Minimum direct gaps across crystals that contain sulfur

We calculate the minimum direct gaps of 13 crystals that contain sulfur with rSCAN, running VASP, and collect the results in this table. Before these calculations, we relax all crystal structures with rev-vdW-DF2. The mean atomic mass column needs only the formula of each crystal, not a calculation.

| crystal | mean atomic mass (u) | minimum direct gap (eV) |
|---|---|---|
| Pb2SeS (R-3m) | 131.36 | 0.7 |
| BiSbTe2S (Cm) | 123.60 | 0.7 |
| Mo2TeSe2S (P3m1) | 84.92 | 0.8 |
| ZnPbS2 (P-6m2) | 84.17 | 1.4 |
| Sn3SeS2 (C2/m) | 83.20 | 0.3 |
| WS2 (P6_3/mmc) | 82.65 | 1.9 |
| Ge7SnSe6S2 (Pm) | 72.82 | 1.1 |
| ZrPbS4 (P3m1) | 71.11 | 0.8 |
| ZnSnS2 (P-6m2) | 62.05 | 1.5 |
| Zr2SeS3 (P3m1) | 59.60 | 1.3 |
| ZrSnS4 (P3m1) | 56.36 | 1.8 |
| MoS2 (P6_3/mmc) | 53.36 | 1.8 |
| MgSnS2 (P4mm) | 51.78 | 1.5 |

The mean atomic mass and the minimum direct gap tend to move in opposite directions: a higher mean atomic mass usually comes with a smaller minimum direct gap. WS2 and Zr2SeS3 run against this tendency: WS2 has the higher mean atomic mass (82.65 u against 59.60 u), yet its minimum direct gap is larger (1.9 eV against 1.3 eV). The mean atomic mass of ZnPbS2 (84.17 u) is higher than that of ZrPbS4 (71.11 u), and still the minimum direct gap of ZnPbS2, 1.4 eV, is larger than the 0.8 eV of ZrPbS4. This pair also runs against the tendency. Sn3SeS2 and WS2 match closely in mean atomic mass (83.20 u against 82.65 u) and still differ clearly in minimum direct gap (0.3 eV against 1.9 eV). The 5 crystals that contain selenium have a mean minimum direct gap of 0.8 eV. The others average 1.4 eV.